The table lists the density, maximum zone-centre phonon frequency without LO shift and minimum optical phonon frequency of 20 crystals of space group Amm2, calculated with SevenNet-0+D3(BJ) in SevenNet 0.13.0. The mean atomic mass follows directly from the formula.

| crystal | density (g/cm³) | max. phonon at Γ, no LO shift (cm⁻¹) | min. optical phonon at Γ (cm⁻¹) | mean atomic mass (u) |
|---|---|---|---|---|
| Ca2NbBiO6 | 3.723 | 818.0 | 38 | 47.80 |
| KScZr2O6 | 4.199 | 787.6 | −69 | 36.25 |
| Al4SiSnO10 | 4.214 | 907.4 | 135 | 25.92 |
| SrCaZr2O6 | 4.642 | 788.5 | −96 | 40.61 |
| KLaTi2O6 | 5.121 | 707.8 | 53 | 36.97 |
| KScSn2O6 | 5.141 | 753.0 | 38 | 41.75 |
| Ga4SiSnO10 | 5.431 | 833.8 | 78 | 36.60 |
| BaSrZr2O6 | 5.620 | 758.2 | −29 | 50.34 |
| In4SiSnO10 | 5.894 | 780.8 | −282 | 47.88 |
| KLaSn2O6 | 6.256 | 740.5 | 32 | 51.14 |
| Sr2ZrPbO6 | 6.280 | 730.9 | −52 | 56.97 |
| SrZr2PbO6 | 6.446 | 743.2 | −54 | 57.33 |
| KScHf2O6 | 6.479 | 802.0 | −48 | 53.70 |
| Ba2NbBiO6 | 6.612 | 736.4 | 45 | 67.25 |
| CaHf2SnO6 | 7.261 | 761.6 | −90 | 61.18 |
| Bi4BrCl3O4 | 7.860 | 477.0 | 59 | 90.51 |
| NbPb2BiO6 | 7.894 | 757.8 | 45 | 81.23 |
| ScTaPb2O6 | 8.813 | 739.8 | 43 | 73.63 |
| HfTiPb2O6 | 8.997 | 705.9 | 26 | 73.68 |
| Hf2SnPbO6 | 9.073 | 704.0 | −90 | 77.89 |

Where the maximum zone-centre phonon frequency without LO shift is higher, the mean atomic mass tends to be lower. The trend fails for CaHf2SnO6 against KLaTi2O6. With the higher maximum zone-centre phonon frequency without LO shift (761.6 cm⁻¹ against 707.8 cm⁻¹), CaHf2SnO6 has the higher mean atomic mass (61.18 u against 36.97 u).

NbPb2BiO6 and Sr2ZrPbO6 form one more exception, as NbPb2BiO6 has the higher maximum zone-centre phonon frequency without LO shift of the two (757.8 cm⁻¹ and 730.9 cm⁻¹) but a higher mean atomic mass (81.23 u and 56.97 u). The maximum zone-centre phonon frequency without LO shift is highest for Al4SiSnO10, at 907.4 cm⁻¹, and lowest for Bi4BrCl3O4, at 477.0 cm⁻¹. For the 3 crystals that contain silicon, the maximum zone-centre phonon frequency without LO shift averages 840.7 cm⁻¹. For the others it averages 736.0 cm⁻¹. Imaginary phonon frequencies appear in the table with a negative sign. Where they occur, the structure is not stable in this form. Whether every crystal here can be made is not shown by such calculations, and some exist only on paper.